Comparing palladium-doped crystals by change in volume per atom, substitution energy and distance to the site's neighbours

Using SevenNet-l3i5 in SevenNet 0.13.0, we calculated the change in volume per atom, substitution energy and distance to the site's neighbours of 7 palladium-doped crystals, and the results are collected in the table below.

```
crystal    crystal structure                      defect  change in volume (%)  substitution energy (eV)  mean distance to neighbours (Å)
Ta6AgAu                 Pm-3  Pd-doped, cell of 32 atoms                -0.331                    -1.587                             2.90
CaCoAgAs2              I-4m2  Pd-doped, cell of 30 atoms                 1.113                    -1.366                             2.80
Li2AgSn                F-43m  Pd-doped, cell of 32 atoms                -1.037                    -0.906                             2.78
Ni3Pt             Cu3Au type  Pd-doped, cell of 32 atoms                 1.234                     0.364                             2.63
NiCu                  P4/mmm  Pd-doped, cell of 32 atoms                 1.515                    -0.408                             2.59
HfNi2            cubic Laves  Pd-doped, cell of 24 atoms                 1.662                    -0.051                             2.53
Hf3N4                  I-43d  Pd-doped, cell of 28 atoms                 0.434                     6.578                             2.42
```

Pd-doped Hf3N4 has the highest substitution energy in the table, 6.578 eV, and Pd-doped Ta6AgAu the lowest substitution energy, -1.587 eV. Where the substitution energy is higher, the distance to the site's neighbours is usually smaller.

The comparison of Pd-doped Ni3Pt with Pd-doped NiCu goes against the trend. With 0.364 eV to -0.408 eV, Pd-doped Ni3Pt has the higher substitution energy, but with 2.63 Å to 2.59 Å, its distance to the site's neighbours is the larger of the two. If the table is split in two, the 3 crystals that contain silver average -1.286 eV in substitution energy, while the remaining ones average 1.621 eV.

Energies are quoted for neutral defects, with the pure elements serving as the source and sink of atoms.